Computed band gap and ionisation energy for films with (010) faces that contain sulfur

The table below holds the band gap and ionisation energy of 10 films with (010) faces that contain sulfur, obtained from r2SCAN calculations performed in VASP.

| crystal | crystal structure | film | band gap (eV) | ionisation energy (eV) |
|---|---|---|---|---|
| ZnAsS(010) | Pnma | 7.4 Å | 0.5 | 5.0 |
| SnPb4S5(010) | Immm | 8.7 Å | 1.0 | 4.4 |
| BaTiAg2S4(010) | I222 | 10.5 Å | 1.0 | 5.6 |
| Pb3Se2S(010) | Immm | 9.1 Å | 1.1 | 4.6 |
| CdBiS2Br(010) | C2/m | 6.0 Å | 1.3 | 5.9 |
| In3BiS6(010) | P2_1/m | 7.7 Å | 1.6 | 6.3 |
| Ag2SO4(010) | Fddd | 5.7 Å | 1.9 | 6.6 |
| Cd4TeSeS2(010) | Cm | 8.6 Å | 2.0 | 6.0 |
| MgCd4Te4S(010) | Cm | 9.1 Å | 2.1 | 5.8 |
| Li3AlGa2Se3S3(010) | Cm | 11.0 Å | 2.5 | 6.0 |

With 6.6 eV, Ag2SO4(010) shows the highest ionisation energy. SnPb4S5(010) shows the lowest, with 4.4 eV. Crystals with a higher ionisation energy tend to have a larger band gap as well. Compared with MgCd4Te4S(010), In3BiS6(010) has a higher ionisation energy, 6.3 eV against 5.8 eV, and nevertheless a smaller band gap, 1.6 eV against 2.1 eV. Likewise, Ag2SO4(010) combines a higher ionisation energy than Li3AlGa2Se3S3(010) (6.6 eV vs. 6.0 eV) with a smaller band gap (1.9 eV vs. 2.5 eV).